For 6 crystals of two elements, we calculated the minimum direct gaps. The calculations used WC and were carried out in Quantum ESPRESSO. Before these calculations, the structures had already been relaxed with r2SCAN. The calculations did not produce the mean atomic mass. It follows from the formula of each crystal.

| crystal | structure | minimum direct gap (eV) | mean atomic mass (u) |
|---|---|---|---|
| RuO2 | fluorite | 1.008 | 44.36 |
| OsP2 | Pnnm | 1.052 | 84.06 |
| GaN | wurtzite | 1.794 | 41.87 |
| SnO2 | Pbcn | 1.236 | 50.24 |
| ZrO2 | P4_2/mnm | 3.561 | 41.07 |
| CdS | NiAs type | 0.426 | 72.23 |

Crystals with a larger minimum direct gap tend to have a lower mean atomic mass. Compare OsP2 with RuO2. The minimum direct gap is 1.052 eV for OsP2 and 1.008 eV for RuO2. The mean atomic mass is 84.06 u for OsP2 and 44.36 u for RuO2. So OsP2 has the larger minimum direct gap but the higher mean atomic mass. The minimum direct gap spans a range from 0.426 eV for CdS to 3.561 eV for ZrO2.